## Elastic constant C44, transverse speed of sound, minimum optical phonon frequency and band gap in crystals that contain sulfur

Below you find the elastic constant C44, transverse speed of sound, minimum optical phonon frequency and band gap of 10 crystals that contain sulfur. None of these values were measured. They were calculated with WC in SIESTA.

| crystal | structure | C44 (GPa) | transverse speed of sound (km/s) | min. optical phonon at Γ (cm⁻¹) | band gap (eV) |
|---|---|---|---|---|---|
| ZnHgS2 | P6_3mc | 13 | 1.6 | 19.6 | 0.491 |
| Hg3TeS2 | I-4m2 | 21 | 1.4 | 22.2 | 0.000 |
| CdHgSeS | P3m1 | 11 | 1.4 | 25.9 | 0.000 |
| Zn3CdSeS3 | P3m1 | 17 | 2.2 | 29.3 | 0.808 |
| ZnSnS2 | R-3m | 39 | 2.4 | 48.2 | 0.000 |
| CuAsS2 | P3m1 | 26 | 2.7 | 56.6 | 0.541 |
| Pb2SO | R-3m | 54 | 2.0 | 58.6 | 0.000 |
| SnPbSeS | R3m | 52 | 2.2 | 61.9 | 0.388 |
| KYS2 | R-3m | 29 | 3.1 | 110.8 | 2.138 |
| KTiS2 | P-3m1 | 39 | 3.5 | 116.6 | 0.000 |

Let us compare averages. The 3 crystals that contain mercury have a mean transverse speed of sound of 1.5 km/s. The rest have a mean transverse speed of sound of 2.6 km/s. A pattern appears when we sort by transverse speed of sound. As the transverse speed of sound becomes higher, the minimum optical phonon frequency mostly becomes higher. Some crystals may break the pattern. Here is one exception. The transverse speed of sound of ZnSnS2 is 2.4 km/s, and that of Pb2SO is 2.0 km/s. So ZnSnS2 has the higher transverse speed of sound. But the minimum optical phonon frequency of ZnSnS2 is lower: 48.2 cm⁻¹, compared with 58.6 cm⁻¹ for Pb2SO.